The energy of the first bright exciton, exciton binding energy and refractive index at 589 nm with excitons shown for the following 17 crystals of three elements were obtained by calculation, with G0W0+BSE as the method and VASP as the code. Before these calculations, all structures were relaxed with HSE06. The mean atomic mass is not a result of the calculations. It follows directly from the formula.

```
crystal                    first bright exciton (eV)  mean atomic mass (u)  binding energy of the lowest direct exciton (eV)  refractive index at 589 nm, with excitons
Li2SiF6 (P321)                                 11.70                  17.3                                              2.30                                      1.367
Li2SnF6 (P321)                                  8.22                  27.4                                              2.66                                      1.420
SnSiO4 (F-43m)                                  5.96                  35.1                                              1.82                                      1.440
TiSiO4 (P6_3mc)                                 5.86                  23.3                                              2.11                                      1.603
TiSiO4 (F-43m)                                  5.74                  23.3                                              2.56                                      1.538
TiSi3O8 (P3m1)                                  5.53                  21.7                                              2.49                                      1.538
NbAlO4 (C2/m)                                   5.51                  30.6                                              1.11                                      1.984
Ti3SiO8 (P3m1)                                  5.50                  25.0                                              1.25                                      1.691
SiC2N4 (Pn-3m)                                  5.20                  15.4                                              2.06                                      1.646
LiNbO3 (R3c)                                    5.19                  29.6                                              0.72                                      2.272
Zr3TiO8 (I-42m)                                 4.96                  37.5                                              0.50                                      2.310
NbInO4 (P2/c)                                   4.84                  45.3                                              0.77                                      2.184
ScAgO2 (R-3m)                                   3.81                  46.2                                              0.35                                      2.481
NaNbO3 (cubic perovskite)                       3.72                  32.8                                              0.33                                      2.442
ScBN2 (R3m)                                     3.63                  20.9                                              0.43                                      2.768
SiPbO4 (F-43m)                                  3.59                  49.9                                              1.30                                      1.575
KNbO3 (P4mm)                                    3.35                  36.0                                              0.53                                      2.413
```

The highest energy of the first bright exciton in the table belongs to Li2SiF6, at 11.70 eV, and the lowest to KNbO3, at 3.35 eV. In most cases, a crystal whose refractive index at 589 nm with excitons is higher has a lower energy of the first bright exciton. For LiNbO3 and SiPbO4, the relation is reversed. The refractive index at 589 nm with excitons of LiNbO3 is higher (2.272 against 1.575), but its energy of the first bright exciton is higher (5.19 eV against 3.59 eV). On average, the energy of the first bright exciton is 8.37 eV for the 3 crystals that contain lithium, and 4.80 eV for the rest.